**Product of resistivity and mean free path, volume per atom and Drude plasma energy of crystals that contain molybdenum**

Listed below are 7 crystals that contain molybdenum with their product of resistivity and mean free path, volume per atom and Drude plasma energy, all calculated with PBE using VASP 6.6.1.

| crystal | structure | resistivity × mean free path (×10⁻¹⁶ Ω m²) | volume per atom (Å³) | Drude plasma energy (eV) |
|---|---|---|---|---|
| WMoSi4 | Cmmm | 50.96 | 13.636 | 2.53 |
| TaWMo2 | P2/m | 9.78 | 16.428 | 6.69 |
| FeMo | P4/mmm | 9.10 | 13.727 | 5.00 |
| TaMo3 | Cmmm | 8.74 | 16.358 | 6.94 |
| WMo | P4/nmm | 8.16 | 15.979 | 7.26 |
| CuMo3 | R-3m | 6.64 | 15.302 | 6.22 |
| W3Mo | Cu3Au type | 4.81 | 16.374 | 7.67 |

The largest volume per atom in the table belongs to TaWMo2, at 16.428 Å³, and the smallest to WMoSi4, at 13.636 Å³. In general, the volume per atom is larger where the Drude plasma energy is higher. Compared with TaWMo2, WMo goes against the tendency. Its Drude plasma energy is higher (7.26 eV against 6.69 eV), but its volume per atom is smaller (15.979 Å³ against 16.428 Å³).

With PBE, calculated volumes usually come out slightly too large. This makes the densities slightly too low.